# Volume per atom, formation energy and density in a set of crystals that contain carbon

The 12 crystals that contain carbon in the table below are compared by their volume per atom, formation energy and density, which were computed with SevenNet 0.13.0 at the SevenNet-0 level. Unlike the other columns, the mean atomic mass was not calculated but taken from the formula of each crystal.

| crystal | structure | volume per atom (Å³) | formation energy (eV/atom) | density (g/cm³) | mean atomic mass (u) |
|---|---|---|---|---|---|
| Si5Sn2C | Cmm2 | 20.5 | 0.31 | 4.0 | 48.73 |
| Si7GeC8 | Cm | 10.7 | -0.19 | 3.5 | 22.83 |
| Ti2Nb3CN4 | Immm | 10.5 | -1.17 | 7.0 | 44.25 |
| ZrTaC2 | R-3m | 12.1 | -0.81 | 10.2 | 74.05 |
| Zr2Nb3CN4 | Immm | 11.7 | -1.13 | 7.5 | 52.92 |
| ZrSiC2 | P3m1 | 13.3 | -0.12 | 4.5 | 35.83 |
| Sc3CoC4 | Immm | 11.2 | -0.54 | 4.5 | 30.23 |
| Hf2TiSi3C6 | P31m | 12.4 | -0.25 | 6.2 | 46.76 |
| Cr4C3N | Pm-3m | 8.6 | -0.10 | 6.2 | 32.25 |
| Nb6C5S | P-31m | 12.4 | -0.47 | 7.3 | 54.13 |
| Sc3FeBC3 | Cm | 11.6 | -0.56 | 4.2 | 29.69 |
| Y2HfTiC8 | Pmmm | 10.0 | 0.07 | 6.9 | 41.69 |

The two ends of the range of density are ZrTaC2, with the highest density of 10.2 g/cm³, and Si7GeC8, with the lowest density of 3.5 g/cm³. There is a tendency in the table for a higher density to go together with a higher mean atomic mass, even if not every crystal fits it. Cr4C3N does not follow this trend, however: its density is higher than that of Si5Sn2C (6.2 g/cm³ against 4.0 g/cm³), yet its mean atomic mass, 32.25 u, is lower than the 48.73 u of Si5Sn2C. Since the atoms of Si5Sn2C take up more room than those of Cr4C3N (20.5 Å³ against 8.6 Å³), it ends up less dense despite its heavier atoms. Density being mean atomic mass over volume per atom, this difference in volume accounts for the result. The mean density of the other crystals is 6.7 g/cm³, while the 4 that contain silicon reach a mean of 4.5 g/cm³.